Calculated band gap, electron affinity and ionisation energy of films that contain indium

This entry collects calculated values of the band gap, electron affinity and ionisation energy for 6 films that contain indium. All calculations were carried out in GPAW 26.7.0 at the rSCAN level. Relaxation of the crystal structures had been carried out beforehand with PBE.

```
crystal	crystal structure	film	band gap (eV)	electron affinity (eV)	ionisation energy (eV)
InBP2(11-20)	R3m	7.4 Å	0.75	4.5	5.2
In2Rh4S9(0001)	–	8 Å, In at the surface	1.25	4.4	5.7
GaIn2As2P(100)	I-4m2	8.4 Å	1.18	4.1	5.3
AlIn2As2P(010)	Cm	8.4 Å	1.57	3.9	5.5
Al5In2N7(11-20)	–	11 Å, In at the surface	1.57	3.7	5.3
Li2Zn3InN3(110)	–	10 Å, In at the surface	1.08	3.3	4.4
```

For most pairs of crystals in the table, the one with the larger band gap also has the higher ionisation energy. Al5In2N7(11-20) and In2Rh4S9(0001) illustrate that the relation is not strict: Al5In2N7(11-20) has the larger band gap of the two (1.57 eV against 1.25 eV), yet the lower ionisation energy (5.3 eV against 5.7 eV).